The numbers below are calculated, not measured. They give electron affinity, band gap and ionisation energy for 14 films that contain oxygen, from PBE+D3(BJ) runs in Quantum ESPRESSO 7.5. All crystal structures come from an earlier relaxation with PBEsol.

```
crystal           crystal structure                   film  electron affinity (eV)  band gap (eV)  ionisation energy (eV)
GeO2(100)                    rutile                  8.9 Å                    6.11           2.29                   8.393
SiO2(0001)                   P3_121                  9.1 Å                    4.68           3.68                   8.362
MgSiO3(100)                    C2/m                 18.5 Å                    3.11           4.58                   7.697
SiGeO4(001)                  P2_1/c                  9.4 Å                    4.47           2.66                   7.133
CaLi2GeO4(100)                I-42m                 12.8 Å                    3.41           3.61                   7.018
Al2O3(010)                     Pbcn                  7.2 Å                    3.87           2.44                   6.310
RbSO2F(001)                  P2_1/m                 20.4 Å                    2.21           4.07                   6.281
LaAlO3(11-20)                  R-3c                 10.7 Å                    2.41           3.82                   6.231
ZnO(10-10)                 wurtzite                  5.6 Å                    4.46           1.34                   5.804
Li2Ga2S3O(11-20)                  –  8 Å, O at the surface                    3.48           2.29                   5.764
In2O3(0001)                    R-3c                  4.9 Å                    4.34           1.23                   5.571
MgZnO2(010)                    Pmmn                  8.5 Å                    2.85           2.31                   5.162
Ba2CaB2O6(100)                 C2/m                 12.6 Å                    1.05           2.96                   4.006
BaSrO4(100)                  Pmn2_1                 10.1 Å                    1.00           2.39                   3.388
```

There is a rough trend. A larger electron affinity mostly comes with a higher ionisation energy. The trend breaks for ZnO(10-10) and MgSiO3(100). Their electron affinities are 4.46 eV and 3.11 eV, their ionisation energies 5.804 eV and 7.697 eV. So ZnO(10-10) has the larger electron affinity but a lower ionisation energy. The ionisation energy ranges from 3.388 eV for BaSrO4(100) to 8.393 eV for GeO2(100).